I ran PBEsol calculations in Quantum ESPRESSO 7.5 for 8 point defects in crystals that contain molybdenum and collected their change in volume per atom and density of states near the Fermi level in the table below.

```
crystal    crystal structure                                           defect  change in volume (%)  DOS within 0.4 eV of the Fermi level (states/eV per atom)
Ti4Al3Mo                  Cm  12.5% Nb, −3% biaxial strain in the (100) plane                −0.005                                                       0.89
Mo3Sb7                 Im-3m                                          16.7% W                 0.136                                                       0.82
W2Mo                  I4/mmm                       Fe-doped, cell of 27 atoms                −1.111                                                       0.71
NbMo                    Cmm2                                          16.7% W                −0.785                                                       0.64
WMo2               CdI2 type                                         11.1% Zr                 1.121                                                       0.57
Mo2C                    Pbcn                                            25% B                 1.160                                                       0.54
WMo                     Cmmm                                           25% Nb                 1.397                                                       0.49
TaW2Mo2C5               P3m1                       Nb-doped, cell of 40 atoms                 0.441                                                       0.33
```

Of all entries, WMo with 25% Nb comes out with the largest change in volume per atom (1.397 %). The smallest change in volume per atom is that of Fe-doped W2Mo, at −1.111 %. Sorting by change in volume per atom roughly reverses the order by density of states near the Fermi level, since larger changes in volume per atom tend to come with lower densities of states near the Fermi level. Ti4Al3Mo with 12.5% Nb and Fe-doped W2Mo go against this. Ti4Al3Mo with 12.5% Nb has the larger change in volume per atom of the two, −0.005 % compared with −1.111 %, but its density of states near the Fermi level, 0.89 states/eV per atom, is higher than the 0.71 states/eV per atom of Fe-doped W2Mo.